# Band gaps of crystals that contain hydrogen

Calculations with WC, run in Quantum ESPRESSO, supplied the band gaps of the 10 crystals that contain hydrogen collected in the table below. All values refer to crystal structures that were relaxed beforehand with PBEsol. The mean atomic mass does not come from the calculations at all but simply from the composition in the formula.

| crystal | mean atomic mass (u) | band gap (eV) |
|---|---|---|
| YZrHCl (R3m) | 54.15 | 0.000 |
| BaPbH6 (R-3m) | 43.82 | 0.000 |
| Na2GaH4ClO4 (P4/nmm) | 18.27 | 4.172 |
| KHF2 (R-3m) | 19.53 | 6.898 |
| Ba2ZnH6 (I4/mmm) | 38.45 | 1.460 |
| AgHF2 (R-3m) | 36.72 | 1.462 |
| ZnPb2H6 (I4/mmm) | 53.98 | 0.000 |
| Na2AlH4ClO4 (P4/nmm) | 14.70 | 4.525 |
| Na2ScH4ClO4 (P4/nmm) | 16.20 | 4.538 |
| LiAgH2O2 (Pm) | 24.80 | 0.000 |

There is a general trend linking the two properties. Crystals whose mean atomic mass is higher mostly have a band gap that is smaller. The comparison between KHF2 and Na2AlH4ClO4 breaks the pattern. The mean atomic mass is 19.53 u for KHF2 and 14.70 u for Na2AlH4ClO4, but the band gap of KHF2, 6.898 eV, is larger than the 4.525 eV found for Na2AlH4ClO4.

Calculations like these do not establish that every crystal listed can be made, and some exist only as theoretical proposals.